For 10 crystals that contain nickel, the maximum atomic spin moments were calculated with PBEsol, using VASP. The values are given in the table below. The values of the mean atomic mass follow directly from the chemical formula and are not calculated results.

```
crystal              max. spin moment of an atom (μB)  mean atomic mass (u)
MgNiO2 (P-6m2)                                    0.4                  28.7
Y2MnNiO6 (P-6m2)                                  3.4                  38.7
Al4CoNi2Rh (Imma)                                 0.4                  48.4
Mn3Co3Ni2N2 (P-4m2)                               2.5                  48.7
MnFeNi6 (P4/mmm)                                  3.2                  57.9
MnFe2Ni9 (Cmmm)                                   3.2                  57.9
DyNi2Si2 (I4/mmm)                                 4.7                  67.2
VCoNi3Pd3 (P-4m2)                                 1.9                  75.7
MnNi2Pt3Ru2 (Cmmm)                                2.6                 120.0
FeNiPt2 (Cmmm)                                    2.9                 126.2
```

No clear relation between the mean atomic mass and the maximum atomic spin moment is seen in this table. A similar mean atomic mass does not imply a similar maximum atomic spin moment: Al4CoNi2Rh and Mn3Co3Ni2N2, at 48.4 u and 48.7 u, have a maximum atomic spin moment of 0.4 μB and 2.5 μB respectively.